## The gap between filled and empty levels, outward shift of the neighbours and defect formation energy of point defects in crystals that contain aluminium

This table gathers gap between filled and empty levels, outward shift of the neighbours and defect formation energy for 9 point defects in crystals that contain aluminium. All of them came from PBE calculations run in the unnamed code.

\begin{tabular}{lrrrrr}
\hline
crystal & crystal structure & defect & gap between filled and empty levels (eV) & mean outward shift of neighbours (Å) & defect formation energy (eV) \\
\hline
Al3InSb2P2 & Cm & P vacancy (next to 2 Al and 2 In), cell of 31 atoms & 0.00 & -0.2 & 2.603 \\
AlGa2As3 & I-4m2 & Ga-on-Al antisite, cell of 54 atoms & 0.59 & 0.0 & 0.285 \\
Al2O3 & Pbcn & O vacancy (site 2 of 2), cell of 39 atoms & 3.33 & -0.1 & 6.457 \\
Al4SbAs2P & P-42m & As-on-P antisite, cell of 64 atoms & 0.66 & 0.1 & 0.180 \\
AlIn2N3 & P3m1 & N vacancy (site 2 of 6), cell of 47 atoms & 0.00 & 0.1 & 2.970 \\
AlGa3O6 & Cm & O vacancy (site 3 of 6), cell of 39 atoms & 1.96 & 0.0 & 4.713 \\
Ti2AlNi2P & R3m & Ti vacancy (4-fold site), cell of 23 atoms & 0.00 & 0.0 & 3.110 \\
Al3As2P & Imm2 & P vacancy, cell of 29 atoms & 0.00 & -0.2 & 4.269 \\
AlGaCu2S4 & I-4 & Al-on-Ga antisite, cell of 32 atoms & 1.18 & 0.0 & -0.943 \\
\hline
\end{tabular}

Among the 4 crystals that contain phosphorus, the gap between filled and empty levels averaged 0.17 eV, against 1.41 eV among the rest. No clear link between the defect formation energy and the gap between filled and empty levels emerged from these values.

The defects were neutral, and their energies referred to atoms exchanged with the pure elements.